Calculated density and volume per atom of crystals that contain lanthanum

Calculations with SevenNet-0 in SevenNet gave density and volume per atom for 10 crystals that contain lanthanum. The results are listed below. The column for mean atomic mass is not a result of the calculations. It is taken from the formula.

```
crystal             mean atomic mass (u)  density (g/cm³)  volume per atom (Å³)
LaScPbO4 (I4mm)                    65.01             7.09                15.220
La2TiNiO6 (Fm-3m)                  48.04             6.54                12.200
LaY2AlO6 (R3)                      43.97             5.25                13.912
La2InNi2 (P4/mbm)                 102.01             7.46                22.697
LaCu2 (P6/mmm)                     88.67             7.16                20.553
LaAgO2 (P-6m2)                     69.69             6.22                18.591
La2MgO4 (I4/mmm)                   52.30             6.27                13.841
LaCuAuGe2 (I-4m2)                 108.94             9.08                19.915
NaLaHfTiO6 (F-43m)                 48.43             6.27                12.832
LaCu5 (P6/mmm)                     76.11             8.00                15.794
```

A higher mean atomic mass mostly goes with a higher density. Compare LaAgO2 and La2TiNiO6. For LaAgO2, the mean atomic mass is 69.69 u, for La2TiNiO6 it is 48.04 u. So the mean atomic mass of LaAgO2 is higher. But the density of LaAgO2, 6.22 g/cm³, is lower than that of La2TiNiO6, 6.54 g/cm³. Why is LaAgO2 less dense than La2TiNiO6, with heavier atoms? Its volume per atom is larger, 18.591 Å³ against 12.200 Å³. Since density is mean atomic mass over volume per atom, this fully explains it. The mean density is 6.27 g/cm³ for the 6 crystals that contain oxygen. It is 7.92 g/cm³ for the rest. The calculations say nothing about whether each crystal can be made. Some of them exist only on paper.